Table of mean nearest-neighbour distance, shear modulus and band gap for crystals that contain barium

I calculated the mean nearest-neighbour distance, shear modulus and band gap of 10 crystals that contain barium with PBEsol, using VASP, and the values are collected in the table below.

```
crystal,mean nearest-neighbour distance (Å),shear modulus (GPa),band gap (eV)
BaPb (Cmcm),3.3757,14,0.0
BaNa2NCl (P4/mmm),2.6120,21,0.0
Ba2TiO4 (I4/mmm),2.2030,59,1.8
BaCa2PbO (P4/mmm),2.7179,33,0.0
Ba2VSbO6 (P4/mmm),2.1701,97,0.0
Ba2NbSnO6 (Fm-3m),2.2031,64,0.0
Ba2CuBrO2 (R-3m),2.3238,15,2.2
BaCd2P2 (P-3m1),2.7557,35,0.8
BaSrHfSnO6 (P4/nmm),2.2205,102,2.5
Ba2TeSe (P4/mmm),3.3807,20,1.6
```

Where the shear modulus is higher, the mean nearest-neighbour distance is mostly smaller. One case that goes against this is BaCd2P2 and Ba2CuBrO2: BaCd2P2 has the higher shear modulus of the two (35 GPa against 15 GPa), yet its mean nearest-neighbour distance of 2.7557 Å is larger than the 2.3238 Å of Ba2CuBrO2. BaSrHfSnO6 and Ba2TiO4 likewise do not fit. Although the shear modulus of BaSrHfSnO6 is higher (102 GPa versus 59 GPa), BaSrHfSnO6 has a mean nearest-neighbour distance of 2.2205 Å, which is larger than the 2.2030 Å I got for Ba2TiO4. If I take only the 6 crystals that contain oxygen, the shear modulus averages 62 GPa. The others average 22 GPa. The shear modulus ranges from 14 GPa for BaPb up to 102 GPa for BaSrHfSnO6.